### Point defects in crystals that contain silicon and their calculated defect formation energy and maximum shift of a host atom

Listed below are the defect formation energy and maximum shift of a host atom of 12 point defects in crystals that contain silicon, as calculated using MACE-MPA-0+D3(BJ) and the MACE code.

| crystal | crystal structure | defect | defect formation energy (eV) | max. shift of a host atom (Å) |
|---|---|---|---|---|
| Mg2SiO4 | spinel | O vacancy, cell of 55 atoms | 6.96 | 0.088 |
| Si5GeN8 | I-4 | N vacancy (next to 3 Si), cell of 27 atoms | 4.67 | 0.091 |
| SiC | P6_3mc | Si interstitial, +1.2% biaxial strain in the (0001) plane, cell of 33 atoms | 6.41 | 0.153 |
| Si2GeN4 | P2_1/m | N vacancy (site 4 of 4), cell of 27 atoms | 4.89 | 0.156 |
| TiSi3O8 | Cmmm | O vacancy (site 1 of 3), cell of 23 atoms | 6.49 | 0.157 |
| ZnSiO3 | Imm2 | Zn vacancy, cell of 29 atoms | 4.10 | 0.253 |
| SiGe4SnN8 | R3m | N vacancy (next to 3 Ge and 1 Sn), cell of 27 atoms | 1.89 | 0.295 |
| SnSiO4 | Cmmm | Sn vacancy, cell of 23 atoms | 8.99 | 0.380 |
| HfSiSn2O8 | Cmm2 | O vacancy (site 4 of 4), cell of 23 atoms | 4.53 | 0.561 |
| SiGe3O8 | C2 | O interstitial, cell of 25 atoms | 1.68 | 0.622 |
| SiSe2 | Ibam | Se interstitial, +1.5% biaxial strain in the (100) plane, cell of 37 atoms | 0.55 | 0.895 |
| ZrHfSi2O8 | Pm | O interstitial, cell of 25 atoms | 1.56 | 1.113 |

The maximum shift of a host atom tends to be smaller where the defect formation energy is higher, although the trend is not strict. Not all crystals follow this pattern. The defect formation energy is higher for the Sn vacancy in SnSiO4 (8.99 eV) than for the N vacancy in Si5GeN8 (4.67 eV), whereas the maximum shift of a host atom of the Sn vacancy in SnSiO4 (0.380 Å) is larger than that of the N vacancy in Si5GeN8 (0.091 Å). The maximum shift of a host atom is largest for the O interstitial in ZrHfSi2O8 (1.113 Å) and smallest for the O vacancy in Mg2SiO4 (0.088 Å).

Each defect is taken to be neutral, and the energies refer to atoms added or removed by exchange with the pure elements.